The table below lists the net spin moment per atom, density and mean nearest-neighbour distance of 8 crystals that contain oxygen, all of which were calculated with PBE in Quantum ESPRESSO 7.5.

```
crystal            net moment per atom (μB)  density (g/cm³)  mean nearest-neighbour distance (Å)
NiAgO2 (P6_3/mmc)                      0.21              7.0                                 2.00
TaV4RuO12 (Cmmm)                       0.17              6.0                                 1.92
Sc2MnBiO6 (R3)                         0.40              5.9                                 2.09
NaRuO2 (R-3m)                          0.25              5.8                                 2.17
MnO (R-3m)                             0.00              5.4                                 2.22
BeNiO2 (P3m1)                          0.50              4.7                                 1.72
TiFe2O5 (Cmcm)                         1.24              4.2                                 1.93
NaMn7O7F (P3m1)                        2.19              4.0                                 2.08
```

The two ends of the range of net spin moment per atom are NaMn7O7F, with the largest net spin moment per atom of 2.19 μB, and MnO, with the smallest net spin moment per atom of 0.00 μB. Crystals with a larger net spin moment per atom tend to have a lower density, although this is a general tendency and not a strict rule. NiAgO2 does not follow this trend, however: its net spin moment per atom is larger than that of MnO (0.21 μB against 0.00 μB), yet its density, 7.0 g/cm³, is higher than the 5.4 g/cm³ of MnO.